Tabulated band gap on the k-point mesh and formation energy of crystals that contain oxygen

Listed below are 11 crystals that contain oxygen together with their band gap on the k-point mesh and formation energy, as calculated with PBE+U using VASP 6.6.1. Gaps under 0.1 eV are given as zero. Unlike the other columns, the mean atomic mass is obtained from the formula rather than from the calculations.

```
crystal,gap on the k-point mesh (eV),formation energy (eV/atom),mean atomic mass (u)
GdSiNO2 (P6_3/mcm),0.0,-1.80,46.27
Li5CrNi4O10 (R-3m),0.0,-1.68,24.07
Mn3FeSiO7 (P6_3),0.0,-2.20,30.06
CoAgBiO4 (R-3),0.0,-0.96,62.83
Ba4Co6WO16 (I-4m2),0.7,-2.05,49.73
Rb2Mn3O4 (C2/c),1.2,-1.79,44.42
Ca6VCo3O12 (C2),1.3,-2.61,30.01
MnP3O9 (Cc),1.6,-2.52,22.45
NaNbFeO4 (P4_322),2.5,-2.42,33.68
GdYFe2O6 (Pmc2_1),2.9,-2.86,45.38
LiGdO2 (Pnma),4.4,-3.21,49.05
```

For most pairs of crystals, the one with the higher formation energy has the smaller band gap on the k-point mesh. Rb2Mn3O4 and Mn3FeSiO7 run against this tendency. Rb2Mn3O4 has the higher formation energy of the two (-1.79 eV/atom and -2.20 eV/atom), while its band gap on the k-point mesh is larger (1.2 eV and 0.0 eV).

The formation energy ranges from -3.21 eV/atom for LiGdO2 to -0.96 eV/atom for CoAgBiO4. The mean formation energy is -2.62 eV/atom among the 3 crystals that contain gadolinium and -2.03 eV/atom among the others.